This table gives the distance to the site's neighbours and substitution energy of 11 arsenic-doped crystals that contain sulfur, as obtained from PBEsol calculations carried out in VASP.

| crystal | crystal structure | defect | mean distance to neighbours (Å) | substitution energy (eV) |
|---|---|---|---|---|
| Pb4Se3S | P4/mmm | As-doped, cell of 32 atoms | 2.981 | 1.54 |
| PbS | rock salt | As-doped, cell of 32 atoms | 2.940 | 1.64 |
| Na4CaCS | P-6m2 | As-doped, cell of 28 atoms | 2.905 | 2.31 |
| Sn2SeS3 | Imm2 | As-doped, cell of 24 atoms | 2.729 | 1.73 |
| Hf3Te2Se2S2 | – | As-doped, sheet, cell of 27 atoms | 2.610 | 0.87 |
| HgS | P6_3mc | As-doped, +0.75% biaxial strain in the (0001) plane, cell of 32 atoms | 2.552 | 1.24 |
| PdS | NiAs type | As-doped, +2% biaxial strain in the (0001) plane, cell of 36 atoms | 2.540 | −0.17 |
| PtSnS | P2_13 | As-doped, cell of 24 atoms | 2.519 | 0.90 |
| MgZn2S3 | P3m1 | As-doped, cell of 48 atoms | 2.492 | 3.31 |
| ZnGaPS | R3m | As-doped, cell of 28 atoms | 2.381 | 2.29 |
| Li2Fe2CS | P4mm | As-doped, cell of 24 atoms | 2.310 | −1.49 |

Knowing the substitution energy of a crystal in this set tells one little about its distance to the site's neighbours. Of all entries, As-doped Pb4Se3S shows the largest distance to the site's neighbours, at 2.981 Å, while As-doped Li2Fe2CS shows the smallest distance to the site's neighbours, at 2.310 Å. We consider neutral defects only, and their energies are for atoms exchanged with the pure elements.